Calculations with PBE, run in VASP 6.6.1, gave the work function and mean nearest-neighbour distance of 9 films with (110) faces that contain ruthenium, which are listed in the table.

<table>
<tr><th>crystal</th><th>crystal structure</th><th>film</th><th>work function (eV)</th><th>mean nearest-neighbour distance (Å)</th></tr>
<tr><td>RuSi(110)</td><td>CsCl type</td><td>10.4 Å</td><td>4.900</td><td>2.494</td></tr>
<tr><td>AlRu2Si(110)</td><td>–</td><td>8 Å, Si at the surface</td><td>4.744</td><td>2.525</td></tr>
<tr><td>Ni5Ru3W2(110)</td><td>–</td><td>9 Å, W at the surface</td><td>4.671</td><td>2.537</td></tr>
<tr><td>Al2Ru(110)</td><td>I4/mmm</td><td>17.8 Å</td><td>4.383</td><td>2.573</td></tr>
<tr><td>AlRu(110)</td><td>–</td><td>8 Å, Al at the surface</td><td>4.681</td><td>2.589</td></tr>
<tr><td>Li5Ga6In4Ru5(110)</td><td>–</td><td>11 Å, In at the surface</td><td>4.164</td><td>2.596</td></tr>
<tr><td>ScAlRu2(110)</td><td>–</td><td>9 Å, Al at the surface</td><td>4.578</td><td>2.638</td></tr>
<tr><td>ScNbRu2(110)</td><td>–</td><td>9 Å, Nb at the surface</td><td>4.554</td><td>2.657</td></tr>
<tr><td>ScHfRu2(110)</td><td>–</td><td>9 Å, Hf at the surface</td><td>4.268</td><td>2.718</td></tr>
</table>

RuSi(110) gave the largest work function of all the crystals listed (4.900 eV), and Li5Ga6In4Ru5(110) gave the smallest work function (4.164 eV). The mean nearest-neighbour distance and the work function mostly ran in opposite directions: crystals with a larger mean nearest-neighbour distance generally showed a smaller work function. ScAlRu2(110) did not follow this tendency. Its mean nearest-neighbour distance was larger than that of Al2Ru(110) (2.638 Å against 2.573 Å), yet its work function was larger, at 4.578 eV against 4.383 eV.